# Results for crystals that contain oxygen: minimum optical phonon frequency and volume per atom

The following table summarises the minimum optical phonon frequency and volume per atom obtained so far for 10 crystals that contain oxygen. Every value comes from a calculation with PET-OMAD-S, run in UPET 0.3.1.

| crystal | structure | min. optical phonon at Γ (cm⁻¹) | volume per atom (Å³) |
|---|---|---|---|
| Na2LiCo3O6 | C2/m | 150.5 | 8.885 |
| HfWO4 | P2_1 | 108.4 | 10.753 |
| HgAs2O6 | P-31m | 103.0 | 11.696 |
| Li2CrO4 | Cmcm | 80.4 | 10.632 |
| Cu2SiO3 | Cmc2_1 | 52.9 | 11.823 |
| SiO2 | R32 | 49.8 | 16.155 |
| HfWO4 | Pmmm | 42.5 | 11.789 |
| ZrTeO4F2 | Pmmm | -134.6 | 16.675 |
| WSi2GeO8 | P3m1 | -149.3 | 21.502 |
| Nb2SbPO10 | Pm | -223.0 | 13.850 |

The largest volume per atom in the table belongs to WSi2GeO8 (21.502 Å³), and the smallest to Na2LiCo3O6 (8.885 Å³). As the minimum optical phonon frequency becomes higher, the volume per atom generally becomes smaller, though a few crystals may depart from this pattern.

The comparison between ZrTeO4F2 and Nb2SbPO10 runs the other way. Although the minimum optical phonon frequency of ZrTeO4F2 is higher, at -134.6 cm⁻¹ against -223.0 cm⁻¹, its volume per atom is larger, at 16.675 Å³ against 13.850 Å³. On average, the volume per atom is 16.493 Å³ among the 3 crystals that contain silicon, compared with 12.040 Å³ among the rest of the table. Negative entries in this table of phonon frequencies should be read as imaginary frequencies. Their presence shows that the structure cannot remain stable in this form.